Each row is one of 18 point defects in crystals that contain aluminium. The columns give the maximum shift of a host atom, outward shift of the neighbours and defect formation energy. These are calculated values, obtained with PET-OMAD-S in UPET.

```
crystal,crystal structure,defect,max. shift of a host atom (Å),mean outward shift of neighbours (Å),defect formation energy (eV)
AlInSbN,P3m1,"Al-on-Sb antisite, cell of 36 atoms",0.183,-0.1,1.1
Al6GaSb2As5,R3m,"As-on-Sb antisite (next to 4 Al), cell of 42 atoms",0.151,-0.1,-0.8
NbAl2Ru3,Cmmm,"Nb-on-Ru antisite (14-fold site), cell of 24 atoms",0.204,0.0,1.7
Al5Mo,P6_322,"Al vacancy (site 3 of 3), cell of 35 atoms",0.109,0.0,1.6
AlBSbAs,Pmm2,"Sb-on-As antisite, cell of 32 atoms",0.158,0.1,0.6
TiAl3,I4/mmm,"Al vacancy (site 2 of 2), cell of 35 atoms",0.065,0.0,2.4
AlGaSbP,R3m,"Sb-on-Al antisite, cell of 28 atoms",0.201,0.2,1.5
Al10WMo,P312,"Al vacancy (site 3 of 5), cell of 35 atoms",0.108,0.0,1.6
Al2Cu,I4/mcm,"Cu vacancy, cell of 23 atoms",0.065,-0.1,0.5
Al6Sb2AsP3,C2,"P-on-Sb antisite, cell of 36 atoms",0.219,-0.2,-1.0
ZrAl2Ga,I4/mmm,"Ga-on-Al antisite, cell of 36 atoms",0.034,0.0,-0.1
AlPtMo6,Pm-3,"Pt vacancy, cell of 31 atoms",0.048,0.0,4.2
Al5CuWMo,P4/mmm,"Cu-on-Al antisite (next to 8 Al and 4 W), cell of 32 atoms",0.058,0.0,0.4
Al2Ga3P5,R3m,"Ga-on-Al antisite (site 2 of 2), cell of 30 atoms",0.007,0.0,0.3
Al3Cu,P4/mmm,"Al vacancy (next to 8 Al and 4 Cu), cell of 31 atoms",0.098,0.0,0.8
TiAl2Cu,P4/mmm,"Ti vacancy, cell of 31 atoms",0.063,0.0,2.1
Al2CuPt,P4/mmm,"Pt-on-Cu antisite, cell of 32 atoms",0.052,0.0,-1.4
Al2AsP,P-4m2,"Al-on-P antisite, cell of 32 atoms",0.189,0.2,4.0
```

The largest maximum shift of a host atom belongs to the P-on-Sb antisite in Al6Sb2AsP3 (0.219 Å). The smallest maximum shift of a host atom belongs to the Ga-on-Al antisite in Al2Ga3P5 (0.007 Å). Knowing the maximum shift of a host atom of a crystal here does not help predict its defect formation energy.

Each defect is neutral. The reference for added or removed atoms is the pure element.